Using r2SCAN in the unnamed plane-wave code, I worked out the density and volume per atom for 15 elemental crystals, and these calculated values make up the table below.

| crystal | structure | density (g/cm³) | volume per atom (Å³) |
|---|---|---|---|
| C | Cmme | 2.1 | 9.4 |
| Fe | Fddd | 9.2 | 10.1 |
| Mn | hcp | 8.8 | 10.4 |
| Co | P6/mmm | 9.1 | 10.8 |
| Ir | Pm-3m | 19.2 | 16.6 |
| Au | I4/mmm | 18.2 | 18.0 |
| Nb | P6/mmm | 8.4 | 18.4 |
| Hg | P6/mmm | 12.3 | 27.0 |
| Ag | diamond | 6.3 | 28.3 |
| Se | R-3 | 4.4 | 29.7 |
| Tl | P6_3/mmc | 11.3 | 29.9 |
| Pb | I4/mmm | 11.0 | 31.2 |
| Bi | P2_1/m | 10.1 | 34.3 |
| Y | Pm-3m | 4.3 | 34.5 |
| K | fcc | 0.8 | 76.3 |

The volume per atom is largest for K, at 76.3 Å³, and smallest for C, at 9.4 Å³. I could not find a clear connection between the volume per atom and the density in these results. To obtain the density, the mean atomic mass (in u) is divided by the volume per atom (in Å³), and the result is multiplied by 1.6605 to give g/cm³.